Heat capacity at 300 K, minimum optical phonon frequency and lattice parameter a of crystals of space group Pa-3, calculated values

This brief covers 14 crystals of space group Pa-3. Their heat capacity at 300 K, minimum optical phonon frequency and lattice parameter a, as listed in the table, were calculated with PBEsol in VASP. The mean atomic mass requires no calculation beyond the formula and is given for reference.

```
crystal  isobaric heat capacity at 300 K (J/(K·mol of atoms))  min. optical phonon at Γ (cm⁻¹)  mean atomic mass (u)  a (Å)
PtP2                                                     20.8                           126.10                  85.7   5.69
SiO2                                                     14.6                           321.49                  20.0   4.45
OsTe2                                                    24.0                            97.67                 148.5   6.39
RhTe2                                                    24.7                            65.79                 119.4   6.43
RuS2                                                     20.7                           178.69                  55.1   5.58
CuSe2                                                    24.9                            78.18                  73.8   6.05
PdSb2                                                    24.6                            61.18                 116.6   6.46
GeO2                                                     17.7                           176.03                  34.9   4.71
FeTe2                                                    23.8                           101.59                 103.7   6.18
PtAs2                                                    23.3                           100.96                 115.0   5.98
PtBi2                                                    25.1                            41.74                 204.3   6.72
CoSe2                                                    24.1                           102.99                  72.3   5.73
FeSe2                                                    22.9                           144.09                  71.3   5.69
NiSe2                                                    24.6                            96.57                  72.2   5.83
```

The highest heat capacity at 300 K in the table belongs to PtBi2 (25.1 J/(K·mol of atoms)). The lowest belongs to SiO2 (14.6 J/(K·mol of atoms)). Crystals with a higher heat capacity at 300 K tend to have a lower minimum optical phonon frequency. The tendency does not hold for CuSe2 compared with PdSb2. Although the heat capacity at 300 K of CuSe2 is higher, 24.9 J/(K·mol of atoms) as opposed to 24.6 J/(K·mol of atoms), its minimum optical phonon frequency of 78.18 cm⁻¹ is higher than the 61.18 cm⁻¹ of PdSb2.